The following table reports calculated values of the densities of states near the Fermi level for 9 crystals that contain molybdenum, obtained at the optB86b-vdW level in VASP. The structures had been optimised beforehand with PBEsol, a different method from that of the present calculations. The mean atomic mass requires no calculation, since it is fixed by the formula of each crystal.

| crystal | mean atomic mass (u) | DOS within 0.2 eV of the Fermi level (states/eV per atom) |
|---|---|---|
| NaMoSO (R3m) | 41.75 | 0.40 |
| Mo2BC (I-4m2) | 53.68 | 0.46 |
| MoSi (P2_13) | 62.02 | 0.67 |
| TaNbMoC3 (I4mm) | 67.64 | 0.39 |
| Hf2TiMoN4 (I4/mmm) | 69.60 | 0.58 |
| W3Mo2N5 (Amm2) | 81.35 | 0.52 |
| ZrMo2 (cubic Laves) | 94.37 | 0.56 |
| In2WMoAs2 (C2/m) | 109.88 | 0.70 |
| PtMo2 (R32) | 128.99 | 0.84 |

Of the crystals in the table, PtMo2 has the highest density of states near the Fermi level, at 0.84 states/eV per atom, while TaNbMoC3 has the lowest, at 0.39 states/eV per atom. In most of these crystals a higher density of states near the Fermi level is matched by a higher mean atomic mass, although this holds as a tendency rather than a rule. One departure from the trend concerns MoSi and W3Mo2N5. Although the density of states near the Fermi level of MoSi is higher, at 0.67 states/eV per atom compared with 0.52 states/eV per atom, its mean atomic mass is lower, 62.02 u against 81.35 u.

These calculations leave open whether each of the crystals can be made, and several of them have so far existed only on paper.